Computed density, Fermi velocity and volume per atom, crystals that contain tantalum

The table below gives calculated density, Fermi velocity and volume per atom for 12 crystals that contain tantalum, obtained with PBE as implemented in VASP.

```
crystal   structure  density (g/cm³)  mean Fermi velocity (×10⁵ m/s)  volume per atom (Å³)
Ti3Ta         Fm-3m              7.7                             2.7                  17.4
Ta3Ag    Cu3Au type             15.0                             3.6                  18.0
TaRe         P4/nmm             18.5                             3.6                  16.5
TiTaGe2        Pmmm              9.4                             3.8                  16.5
TaRu3    Cu3Au type             13.6                             4.7                  14.8
TaNbMo         I4mm             11.8                             5.0                  17.3
TaAlN2        P-3m1             10.0                             5.2                   9.8
TaMoN          P3m1             12.4                             5.4                  13.0
TiTaSi2        Immm              7.7                             5.4                  15.3
ZrTaSiC      P4/mmm              8.6                             5.6                  15.1
ZrTaN2       P4/mmm             10.9                             8.9                  11.4
TaC       rock salt             14.3                             9.5                  11.2
```

The mean density is 8.3 g/cm³ for the 3 crystals that contain titanium and 12.8 g/cm³ for those that do not. Across these entries, density does not follow Fermi velocity in any obvious way.